Calculated values of density and density of states near the Fermi level are tabulated for 10 crystals of space group Pmm2. The method is LDA and the program VASP. The mean atomic mass column is obtained from the formula, not from the calculations. With LDA, volumes generally come out a little too small, so the densities are slightly too high.

| crystal | density (g/cm³) | DOS within 0.2 eV of the Fermi level (states/eV per atom) | mean atomic mass (u) |
|---|---|---|---|
| TiVSi2 | 4.801 | 0.57 | 38.7 |
| ZrTi3Si4 | 4.829 | 0.46 | 43.4 |
| TiVN2 | 6.019 | 0.75 | 31.7 |
| Zr2HfTiSi4 | 6.572 | 0.41 | 65.1 |
| Al2Cu3Ag3 | 8.562 | 0.32 | 71.0 |
| ZrTaSiGe | 9.205 | 0.46 | 93.2 |
| HfTiTa2Si4 | 9.355 | 0.43 | 87.6 |
| Ni3Ag3Sn2 | 10.348 | 0.57 | 92.1 |
| CoRu3 | 12.213 | 1.05 | 90.5 |
| TaWSiN | 13.100 | 0.36 | 101.7 |

The highest density belongs to TaWSiN (13.100 g/cm³) and the lowest to TiVSi2 (4.801 g/cm³). There is a general tendency for the density to increase with the mean atomic mass. The tendency does not hold for ZrTaSiGe and CoRu3. Although ZrTaSiGe has the higher mean atomic mass of the two (93.2 u, 90.5 u), its density of 9.205 g/cm³ is lower than the 12.213 g/cm³ of CoRu3. Density is mass per volume, and here the volume decides it: 16.8 Å³ per atom in ZrTaSiGe against 12.3 Å³ in CoRu3. Hence ZrTaSiGe is less dense despite its heavier atoms. For the 5 crystals that contain titanium, the mean density is 6.315 g/cm³. The remaining crystals give 10.686 g/cm³.